For 10 crystals of space group Pm that contain selenium, the table lists mean nearest-neighbour distance and lattice parameter b. These are calculated values, obtained with PBE+D3(BJ) in VASP.

| crystal | mean nearest-neighbour distance (Å) | b (Å) |
|---|---|---|
| BiSb6AsSe12 | 2.7898 | 4.01 |
| Sc2Sb2Te3Se3 | 2.8422 | 3.92 |
| Sb4Se3S3 | 2.6111 | 3.91 |
| YTaSe6 | 2.5975 | 3.63 |
| TiTeSe | 2.6071 | 3.55 |
| TaGaSe2S2 | 2.4300 | 3.50 |
| NbGaSe2S2 | 2.4262 | 3.47 |
| Nb4Te7Se | 2.7575 | 3.45 |
| W3MoTe2Se6 | 2.5754 | 3.31 |
| VGaSe2S2 | 2.3877 | 3.30 |

Of all the crystals here, BiSb6AsSe12 has the largest lattice parameter b (4.01 Å) and VGaSe2S2 the smallest (3.30 Å). On the whole, crystals with a larger mean nearest-neighbour distance also have a larger lattice parameter b, though not without exceptions. Take Nb4Te7Se and YTaSe6, which do not fit: the mean nearest-neighbour distance of Nb4Te7Se is larger (2.7575 Å, against 2.5975 Å for YTaSe6), whilst its lattice parameter b is smaller (3.45 Å, against 3.63 Å). The 3 crystals that contain antimony have a mean lattice parameter b of 3.95 Å, compared with 3.46 Å for the rest. In VGaSe2S2 3.30 Å, NbGaSe2S2 3.47 Å, TaGaSe2S2 3.50 Å, where only one element moves down its group, the lattice parameter b goes up steadily. Bear in mind that these calculations say nothing about whether every one of these crystals can be made. Some are known only as predictions.